# Films that contain nickel: density of states near the Fermi level and maximum atomic spin moment

We calculated the density of states near the Fermi level and maximum atomic spin moment of 7 films that contain nickel with LDA. The calculations were run in FLEUR MaX-R8.1. The results are in the table. The relaxation of the structures was done beforehand, with PBE.

```
crystal       crystal structure                     film  DOS within 0.2 eV of the Fermi level (states/eV per atom)  max. spin moment of an atom (μB)
Al2CoNi(110)             P4/mmm                    6.1 Å                                                        0.7                              0.00
Fe2CoNi(001)               Cmcm                    4.1 Å                                                        1.0                              2.80
Ni2Ag3(001)                   –  10 Å, Ni at the surface                                                        1.7                              0.56
NiRu3(10-10)                  –   9 Å, Ni at the surface                                                        1.6                              0.00
Ni2H(11-20)                R-3m                    6.4 Å                                                        1.3                              0.44
FeNi(010)                P4/mmm                    7.2 Å                                                        1.4                              2.87
MnFeNi2(110)             P4/mmm                    7.4 Å                                                        1.1                              3.77
```

For these crystals, the density of states near the Fermi level does not follow the maximum atomic spin moment in any clear way. The density of states near the Fermi level is highest for Ni2Ag3(001), at 1.7 states/eV per atom. It is lowest for Al2CoNi(110), at 0.7 states/eV per atom.